### Computed formation energy and density of crystals that contain tungsten

The table lists 13 crystals that contain tungsten together with their formation energy and density, calculated with PBEsol in GPAW.

```
crystal      structure  formation energy (eV/atom)  density (g/cm³)
Ni8WMo            P4/m                      -0.120           11.041
ZrWN            P4/nmm                      -0.299           11.310
TaWMo3P5          P3m1                      -0.753            9.281
W2MoSi4Ge2          C2                      -0.283            9.607
Ti2WMoSe2S2       P3m1                      -0.737            8.182
NbWTe4          Pmn2_1                      -0.298            8.719
NbWO4          P-42_1m                      -2.299            8.313
ReW7             P-4m2                       0.098           19.377
Li6WO6             R-3                      -2.094            4.101
Zr2WMoTe16        I422                      -0.336            7.282
Re7W              Pmmm                       0.101           20.922
Cu5W            P6_322                       0.338           11.304
Ta3Nb4W           Pmmm                      -0.007           13.190
```

The formation energy and the density tend to rise together across the table. The tendency does not hold for Ni8WMo and ZrWN. With a formation energy of -0.120 eV/atom, Ni8WMo exceeds ZrWN (-0.299 eV/atom), but the density of Ni8WMo, 11.041 g/cm³, is lower than that of ZrWN, 11.310 g/cm³. A further exception is Zr2WMoTe16, whose formation energy of -0.336 eV/atom is higher than the -0.753 eV/atom of TaWMo3P5, while its density of 7.282 g/cm³ is lower than that of TaWMo3P5 (9.281 g/cm³). With respect to the density, the extremes are Re7W at 20.922 g/cm³ and Li6WO6 at 4.101 g/cm³.